The degree of spin polarisation near the Fermi level and density of states near the Fermi level shown for these 19 crystals of two elements are calculated values, obtained with PBEsol in SIESTA 5.4.2. All geometries had first been relaxed with PBE, a different method from the one used here. Mean atomic masses are fixed by the formula alone and are not outputs of the calculations.

| crystal | structure | degree of spin polarisation (%) | mean atomic mass (u) | DOS within 0.2 eV of the Fermi level (states/eV per atom) |
|---|---|---|---|---|
| Ni3Pd2 | Immm | 80.80 | 77.8 | 1.687 |
| Co2Pd | P6_3/mmc | 78.57 | 74.8 | 1.238 |
| Ni5Au2 | C2/m | 78.47 | 98.2 | 1.773 |
| Ni3Pd | Fm-3m | 71.78 | 70.6 | 1.782 |
| Ni3Pt2 | C2/m | 71.00 | 113.2 | 1.549 |
| FePd | R-3m | 70.49 | 81.1 | 0.945 |
| NiAu | R-3m | 68.85 | 127.8 | 1.299 |
| Mn2Sb | P-62m | 63.03 | 77.2 | 1.018 |
| NiCu | P4/nmm | 62.68 | 61.1 | 1.114 |
| NiPt | P2 | 60.05 | 126.9 | 1.608 |
| BeCo | CsCl type | 53.79 | 34.0 | 0.955 |
| Mn2P | P-62m | 52.52 | 46.9 | 0.901 |
| Ni3Pt | Fm-3m | 51.76 | 92.8 | 1.847 |
| FeNi | P4mm | 50.98 | 57.3 | 0.755 |
| MnFe6 | C2/m | 49.13 | 55.7 | 1.003 |
| FeNi | P4/mmm | 47.93 | 57.3 | 0.638 |
| LuNi5 | P6/mmm | 34.53 | 78.1 | 1.048 |
| AlCo | C2/m | 14.43 | 43.0 | 0.775 |
| NiO | rock salt | 7.22 | 37.3 | 0.740 |

The highest degree of spin polarisation near the Fermi level in the table belongs to Ni3Pd2, at 80.80 %, and the lowest degree of spin polarisation near the Fermi level to NiO, at 7.22 %. In most rows, density of states near the Fermi level and degree of spin polarisation near the Fermi level move together: a higher density of states near the Fermi level usually comes with a higher degree of spin polarisation near the Fermi level.

One pair that goes against it is Ni3Pt and Co2Pd. Although Ni3Pt has the higher density of states near the Fermi level, 1.847 states/eV per atom compared with 1.238 states/eV per atom, its degree of spin polarisation near the Fermi level of 51.76 % is lower than the 78.57 % of Co2Pd. Those that contain palladium, 4 in all, reach a mean degree of spin polarisation near the Fermi level of 75.41 %, while the remaining crystals average 51.09 %.